**The lattice parameter a, band gap and density of crystals with the wurtzite structure**

For 16 crystals with the wurtzite structure, the lattice parameter a, band gap and density were calculated with TPSS in VASP. The values are collected in the following table. The column with the mean atomic mass is derived from the formula and not from any calculation.

| crystal | a (Å) | band gap (eV) | mean atomic mass (u) | density (g/cm³) |
|---|---|---|---|---|
| BN | 2.5551 | 5.231 | 12 | 3.5 |
| SiC | 3.0811 | 2.237 | 20 | 3.2 |
| AlN | 3.1193 | 4.146 | 20 | 3.2 |
| VN | 2.9932 | 0.000 | 32 | 5.0 |
| MnO | 3.4371 | 0.000 | 35 | 4.3 |
| GaN | 3.2059 | 1.744 | 42 | 6.0 |
| ZnS | 3.8388 | 2.323 | 49 | 4.0 |
| GaP | 3.8660 | 1.426 | 50 | 4.1 |
| CdO | 3.6895 | 0.000 | 64 | 6.3 |
| ZnSe | 4.0353 | 1.461 | 72 | 5.1 |
| CdS | 4.2106 | 1.321 | 72 | 4.6 |
| InP | 4.2000 | 0.684 | 73 | 4.6 |
| GeSn | 4.3128 | 0.000 | 96 | 5.6 |
| HfN | 3.4837 | 0.000 | 96 | 10.8 |
| TaN | 3.1312 | 0.000 | 97 | 12.4 |
| CdTe | 4.6742 | 0.855 | 120 | 5.5 |

For most pairs of crystals, the one with the higher mean atomic mass also has the larger lattice parameter a. The trend does not hold for TaN and GaP. Although the mean atomic mass of TaN is higher, at 97 u compared with 50 u, its lattice parameter a is smaller: 3.1312 Å against 3.8660 Å. The trend also fails for HfN relative to ZnSe. Although the mean atomic mass of HfN, at 96 u, is higher than the 72 u of ZnSe, the lattice parameter a of HfN is smaller, with 3.4837 Å compared with 4.0353 Å. The lattice parameter a rises steadily along the series BN 2.5551 Å, AlN 3.1193 Å, GaN 3.2059 Å, in which one element descends its group of the periodic table.